My calculations with HSE06 in VASP gave the maximum atomic spin moment and maximum gap near the Fermi level of the 11 tellurium-doped crystals shown in the table. The atomic positions and cell shapes come from a relaxation that I had done before with PBE.

```json
[
  {"crystal": "CsBr", "crystal structure": "I4/mmm", "defect": "Te-doped, −1.5% biaxial strain in the (001) plane, cell of 32 atoms", "max. spin moment of an atom (μB)": 0.5, "max. gap near the Fermi level (eV)": 2.67},
  {"crystal": "AgI", "crystal structure": "I-4m2", "defect": "Te-doped, +3% biaxial strain in the (001) plane, cell of 32 atoms", "max. spin moment of an atom (μB)": 0.3, "max. gap near the Fermi level (eV)": 1.67},
  {"crystal": "CsCl", "crystal structure": "rock salt", "defect": "Te-doped, cell of 32 atoms", "max. spin moment of an atom (μB)": 0.5, "max. gap near the Fermi level (eV)": 2.84},
  {"crystal": "MnZn5Se6", "crystal structure": "Pmm2", "defect": "Te-doped, cell of 24 atoms", "max. spin moment of an atom (μB)": 4.5, "max. gap near the Fermi level (eV)": 1.61},
  {"crystal": "MgI2", "crystal structure": "–", "defect": "Te-doped, sheet, cell of 36 atoms", "max. spin moment of an atom (μB)": 0.4, "max. gap near the Fermi level (eV)": 3.13},
  {"crystal": "Li3BrCl2", "crystal structure": "P3m1", "defect": "Te-doped, cell of 48 atoms", "max. spin moment of an atom (μB)": 0.5, "max. gap near the Fermi level (eV)": 3.45},
  {"crystal": "LiCl", "crystal structure": "wurtzite", "defect": "Te-doped, cell of 48 atoms", "max. spin moment of an atom (μB)": 0.5, "max. gap near the Fermi level (eV)": 3.52},
  {"crystal": "KBr", "crystal structure": "R-3m", "defect": "Te-doped, −2.4% biaxial strain in the (111) plane, cell of 32 atoms", "max. spin moment of an atom (μB)": 0.5, "max. gap near the Fermi level (eV)": 2.75},
  {"crystal": "Na3BrO", "crystal structure": "Pm-3m", "defect": "Te-doped, cell of 40 atoms", "max. spin moment of an atom (μB)": 0.2, "max. gap near the Fermi level (eV)": 2.60},
  {"crystal": "NaLiCl2O8", "crystal structure": "Amm2", "defect": "Te-doped, cell of 24 atoms", "max. spin moment of an atom (μB)": 0.3, "max. gap near the Fermi level (eV)": 3.97},
  {"crystal": "As", "crystal structure": "–", "defect": "Te-doped, sheet, cell of 32 atoms", "max. spin moment of an atom (μB)": 0.2, "max. gap near the Fermi level (eV)": 0.43}
]
```

I could not find any clear relation between the maximum gap near the Fermi level and the maximum atomic spin moment in this table. Averaged over the 3 crystals that contain lithium, the maximum gap near the Fermi level is 3.65 eV. For the remaining crystals the average is 2.21 eV. At the top of the range for maximum gap near the Fermi level is Te-doped NaLiCl2O8 with 3.97 eV, and at the bottom is Te-doped As with 0.43 eV.